### Calculated maximum shift of a host atom and defect formation energy of point defects in crystals that contain germanium

This table contains maximum shift of a host atom and defect formation energy of 13 point defects in crystals that contain germanium. The values come from PBEsol calculations run in Quantum ESPRESSO.

```
crystal     crystal structure                                             defect  max. shift of a host atom (Å)  defect formation energy (eV)
GeSn3O8                  Immm         Sn vacancy (site 1 of 2), cell of 23 atoms                          0.087                          12.0
Si2Ge3SnN8               Imm2                       Si vacancy, cell of 27 atoms                          0.753                           8.8
K2GeF6                  P-3m1                        K vacancy, cell of 26 atoms                          0.195                           7.1
LaCu2Ge2               I4/mmm                       La vacancy, cell of 24 atoms                          0.030                           4.7
GeC3                    P-4m2                       Ge vacancy, cell of 31 atoms                          0.434                           4.6
SiGeO4                     Pc          O vacancy (site 4 of 4), cell of 23 atoms                          0.453                           4.0
Si5Ge                    C2/m         Si vacancy (site 3 of 5), cell of 23 atoms                          0.822                           2.9
MoSiGe                   I4mm                       Ge vacancy, cell of 26 atoms                          0.183                           2.8
Si11Ge3                   R3m        Si vacancy (site 9 of 11), cell of 41 atoms                          1.896                           2.6
TiSiGeC                  P3m1                        C vacancy, cell of 35 atoms                          0.305                           0.5
Si5GeSn2                 Pmm2                Si-on-Ge antisite, cell of 32 atoms                          0.036                           0.0
Si5Ge9                    R3m  Ge-on-Si antisite (site 2 of 5), cell of 42 atoms                          0.041                           0.0
Si2GeO6                    C2                Si-on-Ge antisite, cell of 36 atoms                          0.142                          -3.6
```

Of all entries, the Si vacancy in Si11Ge3 shows the largest maximum shift of a host atom (1.896 Å) and the La vacancy in LaCu2Ge2 the smallest (0.030 Å). Sorting the entries by maximum shift of a host atom does not produce any clear trend in defect formation energy.

Each defect is neutral, and the reference for its energy is the pure elements with which atoms are exchanged.